**Calculated band gap and mean nearest-neighbour distance for crystals of three elements**

We calculated the band gap and mean nearest-neighbour distance of 7 crystals of three elements with MS1, using VASP, and collect the values below.

```
crystal,band gap (eV),mean nearest-neighbour distance (Å)
CdSiP2 (I-42d),1.81,2.3358
BeCd3S4 (I-42m),2.18,2.2929
Mg2SeS (P-4m2),3.67,2.4982
LiMgN (half-Heusler),2.89,2.1425
LiMgAs (half-Heusler),1.78,2.6707
In2AsP (P-4m2),0.38,2.5963
LiMgP (half-Heusler),2.06,2.5854
```

Of all entries, LiMgAs has the largest mean nearest-neighbour distance, 2.6707 Å, and LiMgN the smallest, 2.1425 Å. In most pairs of crystals, the one with the larger mean nearest-neighbour distance has the smaller band gap. An exception appears between Mg2SeS (mean nearest-neighbour distance 2.4982 Å, band gap 3.67 eV) and BeCd3S4 (mean nearest-neighbour distance 2.2929 Å, band gap 2.18 eV). The mean nearest-neighbour distance is larger for Mg2SeS, but its band gap is larger.